# Crystals that contain rhodium: product of resistivity and mean free path, phonon-limited resistivity at 300 K and formation energy

The values of product of resistivity and mean free path, phonon-limited resistivity at 300 K and formation energy in this table are calculated, not measured. They come from r2SCAN runs in the unnamed plane-wave code for 9 crystals that contain rhodium.

```
crystal,resistivity × mean free path (×10⁻¹⁶ Ω m²),resistivity from phonons at 300 K (μΩ cm),formation energy (eV/atom)
PdRh2 (Immm),4.43,12,0.08
RhRu (WC type),4.85,10,0.03
Cu3Rh (Cmmm),7.19,8,0.03
PtRhSi (half-Heusler),9.44,3,-0.87
NbPtRh2 (P4/mmm),10.20,18,-0.65
TiAlCuRh (F-43m),10.75,47,-0.68
Al3Rh2Ru (P4/mmm),15.52,5,-1.06
PdRhO2 (R-3m),25.94,14,-0.74
TaAl3Rh2 (P4mm),29.56,47,-0.73
```

TaAl3Rh2 has the largest product of resistivity and mean free path in the table, at 29.56 ×10⁻¹⁶ Ω m². PdRh2 has the smallest, at 4.43 ×10⁻¹⁶ Ω m². Sorting by formation energy roughly sorts by product of resistivity and mean free path in the opposite direction. The match is not exact. TiAlCuRh and PtRhSi do not fit the tendency. The formation energy is −0.68 eV/atom for TiAlCuRh and −0.87 eV/atom for PtRhSi. The product of resistivity and mean free path is 10.75 ×10⁻¹⁶ Ω m² for TiAlCuRh and 9.44 ×10⁻¹⁶ Ω m² for PtRhSi, so the product of resistivity and mean free path of TiAlCuRh is larger.